### A table of crystals that contain hafnium with their volume per atom, effective electron mass and band gap

Calculations with PBE+U in VASP 6.6.1 give the volume per atom, effective electron mass and band gap for the 12 crystals that contain hafnium in the table below. The mean atomic mass column is read off the formula of each crystal and was not calculated.

| crystal | structure | volume per atom (Å³) | mean atomic mass (u) | electron mass (mₑ) | band gap (eV) |
|---|---|---|---|---|---|
| Hf2GeO6 | C222 | 22.410 | 58.4 | 0.667 | 4.3 |
| CsRbHf2Cu2N4 | I-42m | 19.358 | 75.8 | 0.333 | 0.5 |
| HfSnO3 | cubic perovskite | 14.165 | 69.0 | 0.252 | 1.8 |
| SrCaHf2O6 | P4/mmm | 13.984 | 58.1 | 0.500 | 3.7 |
| HfTiPb2O6 | P4mm | 13.828 | 73.7 | 0.322 | 2.5 |
| HfTiPb2O6 | Fm-3m | 13.456 | 73.7 | 0.275 | 2.6 |
| Hf2TiSiO8 | I-4m2 | 11.747 | 46.7 | 2.101 | 3.9 |
| BaHfAl2O6 | R32 | 11.076 | 46.6 | 0.531 | 3.2 |
| Hf3SnO8 | Pm-3m | 11.016 | 65.2 | 0.277 | 0.5 |
| ZrHf3O8 | Pm-3m | 10.950 | 62.9 | 0.893 | 3.4 |
| Hf3TiO8 | Pm-3m | 10.609 | 59.3 | 1.745 | 2.2 |
| HfZn2SiO6 | R3 | 10.254 | 43.3 | 0.366 | 3.8 |

Crystals with a larger band gap mostly have a lower mean atomic mass. One exception: Hf2GeO6 has a larger band gap than BaHfAl2O6 (4.3 eV against 3.2 eV), while its mean atomic mass is higher (58.4 u against 46.6 u).